The following table gives the maximum gap near the Fermi level and distance to the site's neighbours of 11 point defects in crystals that contain selenium. The values are results of r2SCAN calculations carried out in the unnamed plane-wave code.

| crystal | crystal structure | defect | max. gap near the Fermi level (eV) | mean distance to neighbours (Å) |
|---|---|---|---|---|
| ZrSe2 | P2_1/c | 12.5% Nb | 0.280 | 2.7027 |
| InAgSe2 | I-42d | Mg-doped, cell of 32 atoms | 0.433 | 2.6133 |
| ZnCdTeSe | Cm | Cu-doped, cell of 24 atoms | 0.539 | 2.5340 |
| ScZrAgSe4 | Imma | Al-doped, cell of 28 atoms | 0.560 | 2.5888 |
| GaAgSe2 | I-42d | Sb-doped, cell of 40 atoms | 0.567 | 2.6424 |
| ScSbTe2Se | – | Hg-doped, sheet, cell of 35 atoms | 0.829 | 2.6307 |
| Cd5Se4S | Imm2 | 12.5% Br | 0.948 | 2.9051 |
| Zn3Cd2Se4S | R3m | Ga-doped, cell of 40 atoms | 1.047 | 2.4294 |
| Bi2SeO2 | I4/mmm | In-doped, cell of 25 atoms | 1.100 | 2.2695 |
| Zn2CdHgSe2S2 | Pm | Bi-doped, cell of 32 atoms | 1.211 | 2.7742 |
| Zn3CdTe2SeS | Cm | Br-doped, cell of 32 atoms | 1.262 | 2.8413 |

Cd5Se4S with 12.5% Br shows the largest distance to the site's neighbours in the table (2.9051 Å), In-doped Bi2SeO2 the smallest (2.2695 Å). No clear relation between the distance to the site's neighbours and the maximum gap near the Fermi level appears in this table. Similar values of distance to the site's neighbours need not imply similar values of maximum gap near the Fermi level: Mg-doped InAgSe2 and Hg-doped ScSbTe2Se have 2.6133 Å and 2.6307 Å, but 0.433 eV and 0.829 eV. Dividing the table by whether the crystals contain sulfur gives a mean distance to the site's neighbours of 2.7375 Å for the 4 that do and 2.5688 Å for those that do not.